## Films with (100) faces: surface energy, electron affinity, minimum direct gap and ionisation energy

For 10 films with (100) faces, I calculated the surface energy, electron affinity, minimum direct gap and ionisation energy with PBEsol, using GPAW. The values are collected below.

| crystal | crystal structure | film | surface energy (J/m²) | electron affinity (eV) | minimum direct gap (eV) | ionisation energy (eV) |
|---|---|---|---|---|---|---|
| SiGeO4(100) | Cmmm | 12.1 Å | 1.25 | 5.21 | 2.8 | 8.059 |
| GeO2(100) | P4_32_12 | 7.5 Å | 0.41 | 5.05 | 2.5 | 7.550 |
| TiAg4S4(100) | I-42m | 8.8 Å | 0.61 | 4.79 | 0.6 | 5.317 |
| GaInSe2(100) | Pmn2_1 | 9.9 Å | 0.52 | 4.59 | 1.0 | 5.530 |
| In2PBr(100) | Pmn2_1 | 4.1 Å | 0.14 | 4.43 | 0.8 | 5.239 |
| Si3GeC2(100) | C2 | 5.0 Å | 1.38 | 4.18 | 0.4 | 4.347 |
| In5BiSb4(100) | Imm2 | 9.3 Å | 0.42 | 3.87 | 0.7 | 4.490 |
| LiBiTeSe(100) | Pmn2_1 | 4.4 Å | 0.19 | 3.66 | 1.2 | 4.882 |
| ZnPbPF(100) | P4/nmm | 7.9 Å | 0.51 | 3.55 | 1.2 | 4.713 |
| PbBrF(100) | P4/nmm | 10.4 Å | 0.30 | 3.36 | 2.8 | 6.106 |

Crystals with a larger minimum direct gap tend to have a higher ionisation energy as well, although the trend is not strict. One departure from the trend: ZnPbPF(100) has a larger minimum direct gap than TiAg4S4(100) (1.2 eV versus 0.6 eV), while its ionisation energy is lower (4.713 eV versus 5.317 eV). A mean ionisation energy of 6.652 eV is found for the 3 crystals that contain germanium, compared with 5.182 eV for the remainder. Si3GeC2(100) shows the lowest ionisation energy (4.347 eV), and SiGeO4(100) the highest (8.059 eV).